The table lists the defect formation energy, outward shift of the neighbours and maximum shift of a host atom of 8 point defects in crystals that contain tin, calculated with LDA in VASP 6.6.1.

| crystal | crystal structure | defect | defect formation energy (eV) | mean outward shift of neighbours (Å) | max. shift of a host atom (Å) |
|---|---|---|---|---|---|
| Hf3SnO8 | P3m1 | O vacancy (site 4 of 4), cell of 35 atoms | 3.959 | −0.340 | 0.45 |
| MgSn2Br6 | P-31m | Br vacancy, cell of 26 atoms | 2.796 | −0.215 | 0.47 |
| ScSnSbTe4 | – | Te vacancy (next to 3 Sb), sheet, cell of 27 atoms | 1.519 | −0.159 | 0.18 |
| Si3Ge4Sn | P-43m | Si-on-Ge antisite, cell of 32 atoms | 0.046 | −0.037 | 0.04 |
| HfSnO4 | P2_1/m | O vacancy (next to 1 Hf and 3 Sn), cell of 23 atoms | 4.813 | 0.066 | 0.48 |
| SiSn | Imm2 | Sn-on-Si antisite (site 2 of 3), cell of 30 atoms | 0.131 | 0.181 | 0.18 |
| Mg2SiSnN4 | I-4 | Mg vacancy (site 1 of 2), cell of 31 atoms | 6.193 | 0.197 | 0.20 |
| Si5Sn | P-1 | Si vacancy (site 1 of 5), cell of 23 atoms | 2.824 | 0.244 | 0.90 |

- In this table, the outward shift of the neighbours and the maximum shift of a host atom show no clear relation to each other.
- The outward shift of the neighbours ranges from −0.340 Å for the O vacancy in Hf3SnO8 to 0.244 Å for the Si vacancy in Si5Sn.
- Averaged over the 4 crystals that contain silicon, the outward shift of the neighbours comes to 0.146 Å, compared with −0.162 Å for the rest.